This table reports calculated magnetocrystalline anisotropy energy, degree of spin polarisation near the Fermi level and orbital moment of the most magnetic element for 7 crystals that contain germanium. The calculations used LDA in the unnamed code.

| crystal | structure | magnetic anisotropy, positive for an easy axis (meV/atom) | degree of spin polarisation (%) | orbital moment of the most magnetic element (μB) |
|---|---|---|---|---|
| Mn3Ge2Sn | P6/mmm | 0.027 | 14.62 | 0.0289 |
| LaMnGe | P4/nmm | 0.197 | 51.81 | 0.0207 |
| MnRuGe | P6_3/mmc | -0.014 | 2.37 | 0.0186 |
| MnCoRhGe | F-43m | 0.000 | 33.37 | 0.0184 |
| MnCoGe | P6_3/mmc | -0.014 | 17.91 | 0.0170 |
| MnNiGe | P6_3/mmc | 0.021 | 11.26 | 0.0158 |
| Mn3Ge | P6_3/mmc | -0.118 | 52.19 | 0.0116 |

The data show a tendency for the orbital moment of the most magnetic element to be higher in crystals whose magnetocrystalline anisotropy energy is higher. MnNiGe and MnRuGe run counter to this trend. The magnetocrystalline anisotropy energy is 0.021 meV/atom for MnNiGe and -0.014 meV/atom for MnRuGe, whereas the orbital moment of the most magnetic element is 0.0158 μB and 0.0186 μB, so that the orbital moment of the most magnetic element of MnNiGe is lower despite its higher magnetocrystalline anisotropy energy.